Computed mean nearest-neighbour distance and formation energy across crystals of two elements

Calculated mean nearest-neighbour distance and formation energy are given for 12 crystals of two elements, using SevenNet-l3i5+D3(BJ) as implemented in SevenNet 0.13.0.

```json
[
  {"crystal": "Te3Cl2 (P2_1/c)", "mean nearest-neighbour distance (Å)": 2.6137, "formation energy (eV/atom)": -0.3752},
  {"crystal": "SiO2 (P6_422)", "mean nearest-neighbour distance (Å)": 1.6181, "formation energy (eV/atom)": -2.8085},
  {"crystal": "ZrBr4 (P2/c)", "mean nearest-neighbour distance (Å)": 2.5664, "formation energy (eV/atom)": -1.6052},
  {"crystal": "SiO2 (Pna2_1)", "mean nearest-neighbour distance (Å)": 1.6241, "formation energy (eV/atom)": -2.8087},
  {"crystal": "SnC (zinc blende)", "mean nearest-neighbour distance (Å)": 2.1877, "formation energy (eV/atom)": 0.7034},
  {"crystal": "HfO2 (CdI2 type)", "mean nearest-neighbour distance (Å)": 2.1006, "formation energy (eV/atom)": -3.3537},
  {"crystal": "PCl3 (P6_3)", "mean nearest-neighbour distance (Å)": 2.0722, "formation energy (eV/atom)": -0.7855},
  {"crystal": "CdAs (Pbca)", "mean nearest-neighbour distance (Å)": 2.5552, "formation energy (eV/atom)": -0.0558},
  {"crystal": "AlSb (zinc blende)", "mean nearest-neighbour distance (Å)": 2.6670, "formation energy (eV/atom)": -0.0879},
  {"crystal": "LiN3 (R-3m)", "mean nearest-neighbour distance (Å)": 1.4439, "formation energy (eV/atom)": -0.2700},
  {"crystal": "Cu2O (Pn-3m)", "mean nearest-neighbour distance (Å)": 1.8295, "formation energy (eV/atom)": -0.3336},
  {"crystal": "Rb2S (antifluorite)", "mean nearest-neighbour distance (Å)": 3.3496, "formation energy (eV/atom)": -1.1302}
]
```

We see no systematic dependence of formation energy on mean nearest-neighbour distance here. Despite similar mean nearest-neighbour distances, 2.1006 Å for HfO2 and 2.0722 Å for PCl3, their formation energies differ clearly: -3.3537 eV/atom against -0.7855 eV/atom.